## Table of computed outward shift of the neighbours, defect formation energy and maximum shift of a host atom for point defects in crystals that contain tellurium

We compute the outward shift of the neighbours, defect formation energy and maximum shift of a host atom of 11 point defects in crystals that contain tellurium with PET-OMAD-S+D3(BJ), using UPET 0.3.1, and collect the results in the table below.

```
crystal	crystal structure	defect	mean outward shift of neighbours (Å)	defect formation energy (eV)	max. shift of a host atom (Å)
CdTe	wurtzite	Te vacancy, cell of 35 atoms	-0.474	2.42	0.92
Zn3Te2S	P3m1	Te vacancy (site 2 of 4), cell of 35 atoms	-0.468	2.88	0.71
Zn5Te2S3	C2	Zn vacancy (site 3 of 3), cell of 39 atoms	-0.243	2.26	0.43
BiSb3Te6	R3m	Te vacancy (site 4 of 6), cell of 29 atoms	-0.172	1.47	0.17
Sb4Te3S3	R3m	S vacancy (site 2 of 3), cell of 29 atoms	-0.138	1.69	0.20
Mg3TeSe2	P-3m1	Se-on-Te antisite, cell of 54 atoms	-0.127	-0.92	0.13
W4TeSe7	Cm	W vacancy (site 1 of 4), cell of 23 atoms	-0.050	4.45	0.11
Sb2Te2Se	R-3m	Se-on-Sb antisite, +2% biaxial strain in the (0001) plane, cell of 35 atoms	-0.018	0.94	0.13
BiSbTe2Se	R3m	Sb-on-Se antisite, cell of 35 atoms	-0.014	0.58	0.06
PbBi4Te7	P-3m1	Pb-on-Bi antisite (site 1 of 2), cell of 36 atoms	0.040	-0.08	0.04
W4Te3Se5	P3m1	Se-on-W antisite (site 4 of 4), cell of 36 atoms	0.118	3.26	0.25
```

A larger maximum shift of a host atom mostly goes with a smaller outward shift of the neighbours in this set. One exception is the Se-on-W antisite in W4Te3Se5: its maximum shift of a host atom is larger than that of the W vacancy in W4TeSe7 (0.25 Å against 0.11 Å), yet its outward shift of the neighbours is larger (0.118 Å against -0.050 Å).

The largest maximum shift of a host atom belongs to the Te vacancy in CdTe (0.92 Å) and the smallest maximum shift of a host atom to the Pb-on-Bi antisite in PbBi4Te7 (0.04 Å). Averaged over the 5 crystals that contain selenium, the maximum shift of a host atom is 0.14 Å. The other crystals give a mean of 0.41 Å. Defect energies refer to neutral defects, with atoms exchanged with the pure elements.